Point defects in crystals that contain silver and their density of states near the Fermi level, distance to the site's neighbours and change in volume per atom

Below you'll find the density of states near the Fermi level, distance to the site's neighbours and change in volume per atom of 17 point defects in crystals that contain silver. Everything was calculated in VASP at the r2SCAN level.

| crystal | crystal structure | defect | DOS within 0.4 eV of the Fermi level (states/eV per atom) | mean distance to neighbours (Å) | change in volume (%) |
|---|---|---|---|---|---|
| AgO | P4_2/mmc | 25% N | 0.402 | 2.09 | -2.05 |
| Ag2O | CdI2 type | Pb-doped, cell of 27 atoms | 0.442 | 2.16 | 2.64 |
| Al5Cu3Ag2 | Cm | 25% Pt | 0.229 | 2.73 | -1.21 |
| Cu4Ag3Pt | Pmm2 | 25% Pd | 0.342 | 2.73 | 3.28 |
| Li2AgSn | F-43m | Pd-doped, cell of 32 atoms | 0.265 | 2.77 | -1.19 |
| AgPtBi2 | P-3m1 | Sb-doped, cell of 36 atoms | 0.357 | 2.85 | -0.46 |
| NiAg2Sn | P4/nmm | 25% Cd | 0.381 | 2.94 | 2.74 |
| TiAg | P4/nmm | In-doped, cell of 32 atoms | 0.559 | 2.95 | 0.78 |
| CuAg2Sn | Pmm2 | 25% Au | 0.250 | 2.95 | 2.22 |
| Mg4CdAg5 | P4/mmm | 25% In | 0.245 | 2.97 | 2.57 |
| Ag12Sn3Sb | Pmm2 | 4.17% Mg | 0.238 | 3.00 | 0.32 |
| InAgSe2 | R-3m | Pb-doped, cell of 28 atoms | 0.359 | 3.00 | 1.05 |
| Hf2Ag | I4/mmm | 10% Sc | 0.454 | 3.09 | 0.21 |
| InAg | Pm | 10% Cd | 0.314 | 3.12 | 2.00 |
| SrAg4Sb2 | R-3m | 6.25% Cd | 0.158 | 3.20 | 0.38 |
| Ca2In8Ag | P4/mmm | Ge-doped, cell of 44 atoms | 0.406 | 3.28 | -0.54 |
| SrAg2 | Imma | Zr-doped, cell of 24 atoms | 0.540 | 3.45 | -3.12 |

Sorting by distance to the site's neighbours doesn't put change in volume per atom in any recognisable order here. If you only looked at distance to the site's neighbours, you'd call Cu4Ag3Pt with 25% Pd (2.73 Å) and Pd-doped Li2AgSn (2.77 Å) alike. Their change in volume per atom of 3.28 % and -1.19 % says otherwise. Zr-doped SrAg2 has the largest distance to the site's neighbours here, 3.45 Å. At the other end is AgO with 25% N, with 2.09 Å.